Properties of cerium-doped crystals: gap between filled and empty levels, distance to the site's neighbours and change in volume per atom

This table gives calculated gap between filled and empty levels, distance to the site's neighbours and change in volume per atom for 9 cerium-doped crystals. The calculations used PBEsol and were run in VASP.

<table>
<tr><th>crystal</th><th>crystal structure</th><th>defect</th><th>gap between filled and empty levels (eV)</th><th>mean distance to neighbours (Å)</th><th>change in volume (%)</th></tr>
<tr><td>Sn3N4</td><td>Fd-3m</td><td>Ce-doped, cell of 28 atoms</td><td>0.2</td><td>2.309</td><td>2.34</td></tr>
<tr><td>Si2GeN4</td><td>Pm</td><td>Ce-doped, cell of 28 atoms</td><td>1.6</td><td>2.118</td><td>5.90</td></tr>
<tr><td>Sc2AlGaO6</td><td>R3</td><td>Ce-doped, cell of 40 atoms</td><td>0.2</td><td>2.338</td><td>2.33</td></tr>
<tr><td>In2O3</td><td>R-3c</td><td>Ce-doped, cell of 30 atoms</td><td>0.0</td><td>2.304</td><td>2.52</td></tr>
<tr><td>Si7Ge5N16</td><td>P1</td><td>Ce-doped, cell of 28 atoms</td><td>1.5</td><td>2.170</td><td>3.72</td></tr>
<tr><td>Si3N4</td><td>P6_3/m</td><td>Ce-doped, cell of 28 atoms</td><td>1.2</td><td>2.118</td><td>6.37</td></tr>
<tr><td>SrTiO3</td><td>cubic perovskite</td><td>Ce-doped, cell of 40 atoms</td><td>1.8</td><td>2.116</td><td>5.23</td></tr>
<tr><td>Al3GaO6</td><td>R3</td><td>Ce-doped, cell of 40 atoms</td><td>0.0</td><td>2.317</td><td>4.29</td></tr>
<tr><td>HfO2</td><td>P4_2/nmc</td><td>Ce-doped, cell of 24 atoms</td><td>2.1</td><td>2.258</td><td>2.72</td></tr>
</table>

Among these crystals, Ce-doped Si3N4 shows the largest change in volume per atom (6.37 %), while Ce-doped Sc2AlGaO6 shows the smallest (2.33 %). Crystals with a larger change in volume per atom generally have a smaller distance to the site's neighbours. Compared with Ce-doped In2O3, Ce-doped Al3GaO6 has a larger change in volume per atom (4.29 % versus 2.52 %) but a larger distance to the site's neighbours (2.317 Å versus 2.304 Å), contrary to the general pattern. Taken as a group, the 3 crystals that contain silicon average 5.33 % in change in volume per atom. The others average 3.24 %.